## Crystals of four elements: Young's modulus, Poisson's ratio and elastic constant C12

For 9 crystals of four elements we calculated Young's modulus, Poisson's ratio and elastic constant C12 with SevenNet-l3i5, using SevenNet 0.13.0, and collected the results in the table.

```
crystal      structure  Young's modulus (GPa)  Poisson's ratio  C12 (GPa)
TiAlWMo          F-43m                    120             0.39     172.39
MgZn3Cd2O6          R3                     84             0.37      90.77
CaCdGeP2        P6_3mc                     37             0.35      30.52
Ag3Bi2SbTe6      P-3m1                     46             0.34      34.72
VFeNi3Pd3        P-4m2                    163             0.33     128.99
Sr3Nb2SnO9      P4/mmm                    187             0.30      79.04
Ta2WCN2           P3m1                    415             0.30     245.25
TaNbVC3           I4mm                    425             0.29     311.13
Li16Sb2N8O         R-3                    144             0.21      44.49
```

In most pairs, the crystal with the higher elastic constant C12 also has the higher Young's modulus. An exception appears with TiAlWMo (elastic constant C12 172.39 GPa, Young's modulus 120 GPa) and Sr3Nb2SnO9 (elastic constant C12 79.04 GPa, Young's modulus 187 GPa): the crystal with the higher elastic constant C12, TiAlWMo, has the lower Young's modulus. The highest Young's modulus in the table belongs to TaNbVC3, at 425 GPa. At the other end is CaCdGeP2, with 37 GPa.